# Table of transverse speeds of sound for crystals of three elements

The following 11 crystals of three elements were calculated with r2SCAN. The program was GPAW. The table shows their transverse speeds of sound. Unlike the other columns, the mean atomic mass requires no calculation. The formula determines it.

| crystal | transverse speed of sound (km/s) | mean atomic mass (u) |
|---|---|---|
| CsPbI3 (Cmcm) | 1.133 | 144 |
| Li2TlPb (Heusler) | 1.191 | 106 |
| GaAgTe2 (P-4m2) | 1.707 | 108 |
| AlGaAu (half-Heusler) | 1.893 | 98 |
| ZnHgS2 (P6_3mc) | 1.934 | 83 |
| Pb4SeS3 (Pmmm) | 2.027 | 125 |
| Ca2LiTl (Heusler) | 2.286 | 73 |
| Li2AlPt (F-43m) | 2.390 | 59 |
| LiPd2Si (Heusler) | 2.394 | 62 |
| LiSc2Rh (Heusler) | 2.446 | 50 |
| CoSiGe (P4/nmm) | 2.903 | 53 |

Among these crystals, the transverse speed of sound of CoSiGe is highest, namely 2.903 km/s. That of CsPbI3 is lowest, namely 1.133 km/s. Crystals with a higher mean atomic mass tend to have a lower transverse speed of sound. The rule is not strict. Compare Pb4SeS3 and Li2TlPb. The mean atomic mass of Pb4SeS3 is higher, at 125 u against 106 u. Yet its transverse speed of sound is higher: 2.027 km/s against 1.191 km/s. Of the crystals listed, 3 contain lead. Their mean transverse speed of sound is 1.450 km/s. The mean for the remainder is 2.244 km/s.